We calculated the lattice parameter a and density of 6 crystals of space group Pm-3m that contain hydrogen. The method was PBE+D3(BJ), and the program was VASP 6.6.1. The mean atomic mass is derived from the formula of each crystal. It is not an output of the calculations.

```
crystal  mean atomic mass (u)  a (Å)  density (g/cm³)
Li3HS                    10.8  3.683            1.790
Li3HSe                   20.2  3.827            2.986
Li3TeH                   29.9  4.069            3.681
HCl4                     28.6  4.387            2.810
Na3HSe                   29.8  4.437            2.832
Na3TeH                   39.5  4.644            3.276
```

The lattice parameter a of Na3TeH is the largest in this set, at 4.644 Å. At the other end, Li3HS has a lattice parameter a of 3.683 Å. Crystals with a higher mean atomic mass tend to have a larger lattice parameter a. The trend is not strict. Li3TeH and HCl4 run against this trend. Li3TeH has the higher mean atomic mass (29.9 u against 28.6 u). Yet its lattice parameter a is smaller, at 4.069 Å against 4.387 Å. The 3 crystals that contain lithium have a mean lattice parameter a of 3.860 Å. For the others, the mean is 4.489 Å.